Crystals of space group R-3m: Young's modulus and band gap

We run GFN1-xTB calculations in tblite on 8 crystals of space group R-3m and collect their Young's modulus and band gap in the table below.

| crystal | Young's modulus (GPa) | band gap (eV) |
|---|---|---|
| Cu2ICl | 66.4 | 1.004 |
| CuAg3Br4 | 32.6 | 1.288 |
| Si5GeN8 | 418.4 | 2.123 |
| Ag2ICl | 34.4 | 1.503 |
| C | 275.4 | 0.000 |
| CuAg3I4 | 50.9 | 1.589 |
| TiSi5N8 | 395.7 | 0.330 |
| CuAg3Br2Cl2 | 33.7 | 1.216 |

The Young's modulus runs from 32.6 GPa for CuAg3Br4 up to 418.4 GPa for Si5GeN8. Sorting by Young's modulus doesn't sort the crystals by band gap in any clear way.